Here we compare 9 crystals of four elements in terms of their shear modulus, bulk modulus and minimum optical phonon frequency. The values were computed with MACE-MPA-0, using MACE 0.3.16. Only the mean atomic mass is not a calculated quantity here. It is determined by the chemical formula.

```
crystal       structure  shear modulus (GPa)  mean atomic mass (u)  bulk modulus (GPa)  min. optical phonon at Γ (cm⁻¹)
Ti2NbVO8           Cmm2                 78.7                 30.63              165.45                            42.83
Ti3CrW2N6           P-6                 62.1                 53.94              259.73                            74.42
TiAlCuAg           P4mm                 49.4                 61.57              120.55                           108.43
Ti3Ta3Al2C4       P-3m1                128.6                 65.70              194.35                            60.43
Al2Ga2Sb3As       P-4m2                 26.4                 79.20               53.67                            55.87
Lu2CoRhC2          Pmmm                 64.4                 89.30              141.98                            24.15
Mn2Fe3Ni3Pt4       Amm2                 84.7                102.82              171.66                            73.88
BaAlGaTe4          I222                 13.4                106.35               19.54                            32.07
TaIr2MoSi2       Pmn2_1                 91.3                119.58              280.30                            64.27
```

In this set, no crystal exceeds Ti3Ta3Al2C4 in shear modulus (128.6 GPa), and none falls below BaAlGaTe4 (13.4 GPa). Crystals with a higher shear modulus mostly show a higher bulk modulus too, even if a few do not follow this pattern. The tendency breaks down for Ti2NbVO8 and Ti3CrW2N6: Ti2NbVO8 has the higher shear modulus of the two (78.7 GPa against 62.1 GPa), yet its bulk modulus (165.45 GPa) is lower than that of Ti3CrW2N6 (259.73 GPa).